**Results for crystals of three elements: density and mean nearest-neighbour distance**

Below: density and mean nearest-neighbour distance for 9 crystals of three elements, as calculated with PET-MAD-S 1.6 in UPET. Mean atomic masses were taken from the formulas, not from the calculations.

\begin{tabular}{lrrrr}
\hline
crystal & structure & mean atomic mass (u) & density (g/cm³) & mean nearest-neighbour distance (Å) \\
\hline
Al8Si3C3 & Cm & 24 & 2.5 & 2.1402 \\
Al3Ga5N8 & P1 & 34 & 5.1 & 1.9071 \\
MgAl2Cu & Cmcm & 35 & 3.6 & 2.5239 \\
GaInO3 & R3c & 47 & 7.0 & 1.9748 \\
GaIn2N3 & P-3m1 & 57 & 8.2 & 2.2338 \\
Li2ScTa & Pmm2 & 60 & 5.3 & 2.7664 \\
Ba2NF & P-3m1 & 77 & 5.7 & 2.7730 \\
Hf2Si3Ge5 & R3m & 80 & 5.6 & 2.4489 \\
Nb6AlAu & Pm-3 & 98 & 9.2 & 2.6565 \\
\hline
\end{tabular}

At the top of the range for mean nearest-neighbour distance stood Ba2NF with 2.7730 Å, and at the bottom stood Al3Ga5N8 with 1.9071 Å. Crystals with a higher mean atomic mass mostly had a larger mean nearest-neighbour distance as well. One case ran the other way: GaIn2N3, with the higher mean atomic mass (57 u against 35 u for MgAl2Cu), had a mean nearest-neighbour distance of 2.2338 Å, smaller than the 2.5239 Å of MgAl2Cu.